Calculated distance to the site's neighbours, maximum gap near the Fermi level and change in volume per atom of point defects in crystals that contain indium

For 10 point defects in crystals that contain indium, the table gives the distance to the site's neighbours, maximum gap near the Fermi level and change in volume per atom. These are calculated values, obtained with PBE in VASP.

```
crystal     crystal structure                      defect  mean distance to neighbours (Å)  max. gap near the Fermi level (eV)  change in volume (%)
ZnIn2Se4                I-42m                      25% Si                           2.3273                               0.561                  -2.1
Sc3In2N5                 C2/m  Ti-doped, cell of 30 atoms                           2.1990                               1.146                  -1.9
GaInP2                    R3m                    14.3% Zn                           2.4237                               0.698                  -0.5
Ga5InP6                  P3m1                      20% Zn                           2.3960                               0.608                  -0.4
Al2In3AsP4                 Cm  Hg-doped, cell of 30 atoms                           2.5700                               0.938                  -0.2
Y2ScInN4                I-4m2  Ge-doped, cell of 32 atoms                           2.3649                               0.346                   0.0
Al2Ga3InN6               P3m1                     4.17% C                           2.0712                               0.498                   0.3
AlInS3                    R-3                      25% Cd                           2.7209                               1.333                   0.3
YSc2InN4                I-4m2  Sn-doped, cell of 32 atoms                           2.3532                               0.417                   0.3
LiInTl2F6               Fm-3m  Sn-doped, cell of 40 atoms                           2.1815                               2.456                   1.0
```

The maximum gap near the Fermi level does not appear to depend in any clear way on the distance to the site's neighbours for these crystals. Averaged over the 4 crystals that contain nitrogen, the distance to the site's neighbours is 2.2471 Å, compared with 2.4366 Å for the rest.